### The minimum direct gap and electron affinity of films with (110) faces

This table gives the minimum direct gap and electron affinity of 8 films with (110) faces. The figures were calculated, using HSEsol within VASP. We take the structures as relaxed with PBE, a separate method from the one behind the tabulated values.

```
crystal      crystal structure             film  minimum direct gap (eV)  electron affinity (eV)
SiGe(110)          zinc blende  9.9 Å, H-capped                    1.679                     3.3
NaLaO2(110)           I4_1/amd           10.2 Å                    3.116                     1.4
CsH(110)             CsCl type           13.6 Å                    3.410                     0.7
Li3Sb(110)               Fm-3m           13.9 Å                    1.638                     2.7
InN(110)           zinc blende            8.9 Å                    1.103                     4.9
BaCl2(110)            fluorite           10.3 Å                    5.971                     1.3
AlAs(110)          zinc blende            6.1 Å                    1.183                     5.0
BSb(110)           zinc blende            3.7 Å                    2.346                     3.9
```

For the minimum direct gap, the extremes are BaCl2(110) (5.971 eV) and InN(110) (1.103 eV), the former being the largest and the latter the smallest. As a general trend, a crystal with a larger minimum direct gap tends to have a smaller electron affinity. Compare BSb(110) with Li3Sb(110). The minimum direct gap is 2.346 eV for BSb(110) and 1.638 eV for Li3Sb(110), so BSb(110) has the larger minimum direct gap, but its electron affinity is larger: 3.9 eV against 2.7 eV.